Below are 11 films that contain arsenic. Their work function and mean nearest-neighbour distance come from calculations with PBE, run in SIESTA.

\begin{tabular}{lrrrr}
\hline
crystal & crystal structure & film & work function (eV) & mean nearest-neighbour distance (Å) \\
\hline
CsRb4Ca2As3(100) & I4/mmm & 8.2 Å & 1.09 & 3.30 \\
SrPd2As2(100) & I4/mmm & 6.7 Å & 3.63 & 2.66 \\
BaNiCuAs2(100) & I-4m2 & 8.4 Å & 3.69 & 2.56 \\
BaNi2As2(101) & I4/mmm & 11.6 Å & 4.01 & 2.53 \\
SrFe2BiAs(101) & – & 8 Å, Bi at the surface & 4.09 & 2.60 \\
SrNi2As2(101) & I4/mmm & 7.7 Å & 4.26 & 2.49 \\
TaNbAsP(010) & Imm2 & 5.1 Å & 4.26 & 2.53 \\
NiSnAs2(11-20) & R3m & 8.0 Å & 4.28 & 2.47 \\
Ca3Co6Ge2As4(101) & – & 11 Å, Ge at the surface & 4.44 & 2.42 \\
AlNi2As(100) & Pmn2\_1 & 5.3 Å & 4.47 & 2.37 \\
RuAs4(010) & P2\_1/c & 7.6 Å & 4.59 & 2.46 \\
\hline
\end{tabular}

RuAs4(010) has the largest work function in the table, 4.59 eV. At the other end, CsRb4Ca2As3(100) has the smallest work function, 1.09 eV. For most crystals here, the mean nearest-neighbour distance and the work function change in opposite directions. A larger mean nearest-neighbour distance usually comes with a smaller work function. SrFe2BiAs(101) and BaNiCuAs2(100) go against this tendency. SrFe2BiAs(101) has the larger mean nearest-neighbour distance of the two (2.60 Å and 2.56 Å), but its work function of 4.09 eV is larger than that of BaNiCuAs2(100), which is 3.69 eV.